### Calculated Poisson's ratio, density, elastic constant C44 and volume per atom of crystals with the zinc-blende structure

Calculations with PET-MAD-S 1.6 in UPET gave the Poisson's ratio, density, elastic constant C44 and volume per atom of the 10 crystals with the zinc-blende structure in this table.

```
crystal  Poisson's ratio  density (g/cm³)  C44 (GPa)  volume per atom (Å³)
InBi               0.288             7.00      22.74                38.406
CuTe               0.393             6.37      19.33                24.925
NbC                0.350             6.17      74.74                14.120
CuO                0.453             5.92      39.13                11.152
CuSe               0.402             5.90      21.75                20.043
BeSe               0.207             4.24      70.79                17.215
AlN                0.220             3.26     193.39                10.435
MgSe               0.336             3.25      25.34                26.396
MgO                0.319             2.81      87.58                11.904
MgS                0.340             2.06      31.34                22.700
```

The highest elastic constant C44 belongs to AlN, at 193.39 GPa, and the lowest elastic constant C44 to CuTe, at 19.33 GPa. As a tendency, the elastic constant C44 is lower where the volume per atom is larger. Compare InBi and CuTe: InBi has the larger volume per atom (38.406 Å³, 24.925 Å³), but the higher elastic constant C44 (22.74 GPa, 19.33 GPa). Across MgO 87.58 GPa, MgS 31.34 GPa, MgSe 25.34 GPa, where one element moves down its group, the elastic constant C44 drops step by step.